# Calculated change in volume per atom and distance to the site's neighbours for point defects in crystals that contain indium

The numbers below are calculated, not measured: change in volume per atom and distance to the site's neighbours for 9 point defects in crystals that contain indium, obtained with SevenNet-0 in SevenNet 0.13.0.

| crystal | crystal structure | defect | change in volume (%) | mean distance to neighbours (Å) |
|---|---|---|---|---|
| Ga2In3As5 | I-4m2 | 10% Te | 3.310 | 2.89 |
| Y2ScInN4 | Cm | 12.5% Ba | 2.527 | 2.62 |
| Al2Ga2InN5 | Cm | 20% C | 2.697 | 2.01 |
| ScInSi2O7 | C2 | 4.76% N | 0.571 | 1.69 |
| In3AsPN | P3m1 | 16.7% Sn | 3.031 | 2.79 |
| YIn3N4 | Pm-3m | Si-doped, cell of 32 atoms | 3.691 | 2.56 |
| In | hcp | Hg-doped, cell of 36 atoms | -0.123 | 3.37 |
| Al2InN3 | Cm | O-doped, cell of 36 atoms | -0.164 | 2.04 |
| AlInAsP | P3m1 | Te-doped, cell of 36 atoms | 1.063 | 2.80 |

The largest change in volume per atom in the table belongs to Si-doped YIn3N4 (3.691 %). The smallest belongs to O-doped Al2InN3 (-0.164 %). If you compare the distance to the site's neighbours column with the change in volume per atom column, there is no clear pattern between them in this set. Al2Ga2InN5 with 20% C and O-doped Al2InN3 have nearly the same distance to the site's neighbours (2.01 Å and 2.04 Å), but their change in volume per atom differs clearly: 2.697 % against -0.164 %.